## Crystals that contain palladium: volume per atom, Debye temperature and bulk modulus

Here you will find 13 crystals that contain palladium, each with its volume per atom, Debye temperature and bulk modulus. None of these values are measured. They come from SevenNet-0 calculations run in SevenNet 0.13.0.

```
crystal       structure  volume per atom (Å³)  elastic Debye temperature (K)  bulk modulus (GPa)
PdSe2              Pa-3                20.265                          107.9                  73
PdAs2              Pa-3                18.875                          168.0                 112
CuAgPdSn             Pm                16.744                          175.5                 105
SrCa3In2Pd4          P1                24.297                          181.8                  54
InNiCuPd           Pmmm                14.562                          247.1                 140
ScPd3        Cu3Au type                16.175                          274.4                 143
NaAgPdH4          I-4m2                11.263                          279.4                  61
Fe2PdPt            C2/m                13.892                          293.8                 176
ZnPdO2             Pmna                12.678                          296.3                 132
CoNi3Pd4           R-3m                13.427                          316.6                 160
NiPd3        Cu3Au type                14.395                          317.7                 191
Fe2Ni5Pd           Pmmm                11.615                          355.2                 165
Co3Pd             P-6m2                12.318                          359.9                 175
```

Across the table, a larger volume per atom tends to go with a lower Debye temperature. NiPd3 and NaAgPdH4 are an example where the tendency fails: the volume per atom of NiPd3 is larger (14.395 Å³ against 11.263 Å³), and still its Debye temperature, 317.7 K, is higher than the 279.4 K found for NaAgPdH4.